For 10 crystals that contain sulfur, the volume per atom and band gap were calculated with PBE using ABINIT and are given below. The mean atomic mass is not a calculated result but follows directly from the formula. Results with PBE usually underestimate band gaps relative to measurement.

| crystal | volume per atom (Å³) | band gap (eV) | mean atomic mass (u) |
|---|---|---|---|
| BeS (zinc blende) | 14.485 | 3.151 | 20.5 |
| Li4GeS4 (Cmcm) | 19.063 | 2.035 | 25.4 |
| TiSiSN2 (Cm) | 14.687 | 1.312 | 27.2 |
| CdZnS2 (P3m1) | 23.012 | 1.303 | 60.5 |
| Zr2PtSnS8 (C2/m) | 23.273 | 0.541 | 62.7 |
| Zn2TeS (R3m) | 24.770 | 0.282 | 72.6 |
| GaCuS2 (R3m) | 17.866 | 0.170 | 49.3 |
| Hg4Se3S (P-43m) | 29.644 | 0.000 | 133.9 |
| GeSnTeS (P4/mmm) | 26.529 | 0.000 | 87.8 |
| Hg2TeS (R3m) | 31.712 | 0.000 | 140.2 |

Of the crystals listed, Hg2TeS has the largest volume per atom (31.712 Å³) and BeS the smallest (14.485 Å³). In general, the volume per atom is larger where the mean atomic mass is higher. The tendency fails for TiSiSN2 and Li4GeS4. Although TiSiSN2 has the higher mean atomic mass, 27.2 u against 25.4 u, its volume per atom of 14.687 Å³ is smaller than the 19.063 Å³ of Li4GeS4.